Below are Young's modulus, elastic constant C11 and elastic constant C44 for 12 crystals that contain indium. The values come from PBEsol calculations run in ABINIT.

```
crystal,structure,Young's modulus (GPa),C11 (GPa),C44 (GPa)
ZnIn2,fluorite,36.5,71.55,11.6
LiIn,CsCl type,54.7,46.76,39.4
Ga3InSb4,P-4m2,65.8,85.91,32.5
CuInS2,P-4m2,71.1,121.86,35.6
In2BP3,I-4m2,105.3,141.35,50.4
InBSbP,R3m,118.2,140.80,40.2
AlInO3,R-3c,211.3,333.43,94.6
Ga2InN3,I-4m2,213.1,307.52,116.1
AlGaIn2O6,P-6m2,217.9,287.97,102.4
YScInN3,I4mm,273.3,344.65,116.5
ScInN2,R-3m,278.1,384.79,85.5
ScAlIn2N4,R-3m,295.5,381.91,100.5
```

The elastic constant C44 ranges from 11.6 GPa for ZnIn2 to 116.5 GPa for YScInN3. As a rule, where the Young's modulus is higher, the elastic constant C44 is higher too.

Against the trend, ScInN2 has a higher Young's modulus than Ga2InN3, 278.1 GPa against 213.1 GPa, and an elastic constant C44 that is lower, 85.5 GPa against 116.1 GPa. Also against the tendency: ScAlIn2N4 has a higher Young's modulus than YScInN3 (295.5 GPa and 273.3 GPa), while its elastic constant C44 is lower (100.5 GPa and 116.5 GPa). Averaged over the 4 crystals that contain nitrogen, the elastic constant C44 comes to 104.7 GPa. Over the others it comes to 50.8 GPa.